Crystals of space group P6_3mc: minimum direct gap and mean nearest-neighbour distance

Below are r2SCAN+D4 results for 9 crystals of space group P6_3mc. The calculations were run in the unnamed plane-wave code and give the minimum direct gap and mean nearest-neighbour distance of each crystal.

| crystal | minimum direct gap (eV) | mean nearest-neighbour distance (Å) |
|---|---|---|
| H4NF | 6.84 | 1.1425 |
| AsH4F | 5.65 | 1.3198 |
| SiC | 3.78 | 1.8802 |
| ZnS | 2.79 | 2.3244 |
| GaInS2 | 1.51 | 2.4291 |
| ZnSe | 1.93 | 2.4436 |
| GaInSe2 | 0.96 | 2.5556 |
| MgSe | 3.38 | 2.5661 |
| CdSe | 1.08 | 2.6458 |

Mean nearest-neighbour distance and minimum direct gap tend to move in opposite directions. Where the mean nearest-neighbour distance is larger, the minimum direct gap is usually smaller. MgSe and GaInS2 run against this trend. MgSe has the larger mean nearest-neighbour distance (2.5661 Å against 2.4291 Å). Yet its minimum direct gap is larger, at 3.38 eV against 1.51 eV.

Of all crystals listed, CdSe has the largest mean nearest-neighbour distance (2.6458 Å). H4NF has the smallest mean nearest-neighbour distance (1.1425 Å). GaInSe2 and MgSe are almost equal in mean nearest-neighbour distance. They are far apart in minimum direct gap: 0.96 eV against 3.38 eV. Their values of mean nearest-neighbour distance are 2.5556 Å and 2.5661 Å.